**Calculated Young's modulus, birefringence, Poisson's ratio and density of crystals that contain sodium**

For 7 crystals that contain sodium, the Young's modulus, birefringence, Poisson's ratio and density below were calculated with PBEsol using VASP 6.6.1.

| crystal | structure | Young's modulus (GPa) | birefringence, extraordinary less ordinary index | Poisson's ratio | density (g/cm³) |
|---|---|---|---|---|---|
| NaHF2 | R-3m | 29.1 | 0.075 | 0.360 | 2.160 |
| CsRbNa2Be2F8 | P3 | 24.3 | 0.009 | 0.343 | 3.023 |
| Na8Se3S | Pm-3m | 40.2 | 0.000 | 0.250 | 2.507 |
| NaLi3Cl4 | Pm-3m | 51.2 | 0.000 | 0.237 | 2.151 |
| KNaSe | P4/nmm | 28.0 | -0.001 | 0.276 | 2.518 |
| Na4TlBrCl4 | R-3m | 32.7 | -0.017 | 0.278 | 3.501 |
| NaTiSnBiO6 | R3 | 176.3 | -0.218 | 0.293 | 6.711 |

The density mostly falls as the birefringence rises, being lower in crystals whose birefringence is higher. The tendency fails for CsRbNa2Be2F8 compared with Na8Se3S: birefringence 0.009 against 0.000, yet density 3.023 g/cm³ against 2.507 g/cm³, so its density is higher despite its higher birefringence. Of these crystals, NaTiSnBiO6 has the highest density, at 6.711 g/cm³, and NaLi3Cl4 the lowest density, at 2.151 g/cm³.